### Crystals of space group R3m: density and mean nearest-neighbour distance

Calculations with PBEsol in the unnamed code give the density and mean nearest-neighbour distance of the 13 crystals of space group R3m shown in the table. Note on the columns: the mean atomic mass is obtained from the formula, not from the calculations.

```
crystal      density (g/cm³)  mean atomic mass (u)  mean nearest-neighbour distance (Å)
AlBN2                   3.34                  16.5                                1.641
TiC                     3.77                  29.9                                1.859
Mg5Zn3S8                3.55                  35.9                                2.551
Si5Ge4C                 3.88                  44.3                                2.243
GaInN2                  6.59                  53.1                                1.993
SiGe13                  5.10                  69.4                                2.442
CdS                     4.86                  72.2                                2.521
Mg2Cd6Se5S3             6.06                  75.9                                2.737
SiGe4Sn5                5.34                  91.2                                2.582
CdSe                    5.65                  95.7                                2.633
AlRu8W3                13.13                 115.6                                2.612
CdTe                    5.83                 120.0                                2.809
AlGa3Bi4                6.99                 134.0                                2.742
```

Of all entries, CdTe has the largest mean nearest-neighbour distance (2.809 Å) and AlBN2 the smallest (1.641 Å). Crystals with a larger mean nearest-neighbour distance tend to have a higher mean atomic mass as well. Compare Mg5Zn3S8 and GaInN2: the mean nearest-neighbour distance is 2.551 Å for Mg5Zn3S8 and 1.993 Å for GaInN2, so Mg5Zn3S8 has the larger mean nearest-neighbour distance. Its mean atomic mass, however, is lower: 35.9 u against 53.1 u.